# Calculated change in volume per atom and maximum gap near the Fermi level of point defects in crystals that contain oxygen

This table records the change in volume per atom and maximum gap near the Fermi level calculated for 18 point defects in crystals that contain oxygen. The unnamed code was used with HSE06 throughout.

| crystal | crystal structure | defect | change in volume (%) | max. gap near the Fermi level (eV) |
|---|---|---|---|---|
| La2Zn2SbAsO2 | P4mm | Cd-doped, cell of 32 atoms | 1.1 | 1.0 |
| AlAgO2 | Pna2_1 | Ge-doped, cell of 32 atoms | 1.9 | 2.0 |
| ZnO | zinc blende | 6.25% Pb | 3.7 | 2.2 |
| Y2O3 | Ia-3 | Si-doped, cell of 40 atoms | 2.3 | 2.5 |
| KNbO3 | Amm2 | Sr-doped, cell of 30 atoms | -2.3 | 3.0 |
| Ga4GeO8 | C2/m | 6.25% S | 5.1 | 3.1 |
| SnO2 | rutile | 6.25% Pd | -0.8 | 3.2 |
| LiNbO3 | R3c | 25% Si | 0.1 | 3.3 |
| HfO2 | Pca2_1 | 12.5% H | -0.7 | 3.4 |
| TaBiO4 | P-1 | S-doped, cell of 24 atoms | 4.1 | 3.6 |
| AlBiO3 | R3c | Ge-doped, cell of 40 atoms | 0.5 | 4.0 |
| SrO2 | Cmcm | 12.5% Ba | 2.7 | 4.4 |
| SrAl4O7 | C2/c | S-doped, cell of 24 atoms | 4.0 | 5.2 |
| SiO2 | C2/c | Se-doped, cell of 24 atoms | 5.6 | 5.2 |
| ZnSiO3 | R-3 | 12.5% Sn | 3.6 | 5.3 |
| Sc2O3 | C2/m | La-doped, cell of 30 atoms | 4.4 | 5.3 |
| LiH3C3N3ClO3 | R3m | Br-doped, cell of 56 atoms | 2.5 | 6.0 |
| Y2Si2O7 | C2/m | 25% Sc | -3.3 | 6.7 |

The maximum gaps near the Fermi level did not follow the changes in volume per atom in any clear way.